Calculated distance to the site's neighbours, maximum atomic spin moment and change in volume per atom for point defects in crystals that contain chlorine

Unnamed-code calculations with r2SCAN gave the distance to the site's neighbours, maximum atomic spin moment and change in volume per atom of the 19 point defects in crystals that contain chlorine set out in the table.

```
crystal	crystal structure	defect	mean distance to neighbours (Å)	max. spin moment of an atom (μB)	change in volume (%)
SrBiClO2	Cmcm	25% Se	3.6324	0.43	2.58
KCl	rock salt	S-doped, cell of 32 atoms	3.1976	0.79	0.66
Na3ClO	Pm-3m	Te-doped, cell of 40 atoms	3.1824	0.21	2.16
LaBr2Cl	Pm	25% Ca	3.0823	0.31	0.55
AcCl3	P6_3/m	25% Sr	3.0577	0.11	-0.42
K2PdCl4	P4/mmm	Sr-doped, cell of 28 atoms	3.0460	0.17	-2.30
SrCl2	fluorite	Lu-doped, cell of 48 atoms	2.8798	0.42	-1.35
Na4Li2MnCl8	I4/mmm	Br-doped, cell of 30 atoms	2.8095	4.46	1.55
Hg3S2Cl2	I2_13	12.5% Se	2.8001	0.54	0.69
Ca2NCl	R-3m	Si-doped, cell of 28 atoms	2.7728	0.34	6.34
Cs2Tl2Cl3F3	R3m	Pb-doped, cell of 30 atoms	2.6052	0.16	0.55
KSn2Cl5	I4/mcm	12.5% In	2.5645	0.26	0.57
Rb2SnCl6	Fm-3m	Ga-doped, cell of 36 atoms	2.3623	0.11	-1.52
Cs2SnCl6	Fm-3m	Cr-doped, cell of 36 atoms	2.3069	2.10	-1.55
K2PtCl4	P4/mmm	S-doped, cell of 28 atoms	2.2079	0.33	0.62
Li5NCl2	R-3m	C-doped, cell of 32 atoms	2.1400	0.46	2.27
Cd2AgCCl	P4mm	Ni-doped, cell of 30 atoms	1.9091	0.80	-1.31
KClO3	P2_1/m	Te-doped, cell of 40 atoms	1.8315	0.23	2.49
Rb2MnCl6	Fm-3m	O-doped, cell of 36 atoms	1.6386	3.01	-0.70
```

S-doped KCl and Ni-doped Cd2AgCCl have almost the same maximum atomic spin moment (0.79 μB and 0.80 μB), yet their values of distance to the site's neighbours differ clearly: 3.1976 Å against 1.9091 Å. Maximum atomic spin moment and distance to the site's neighbours do not appear to be connected in any clear way across these crystals.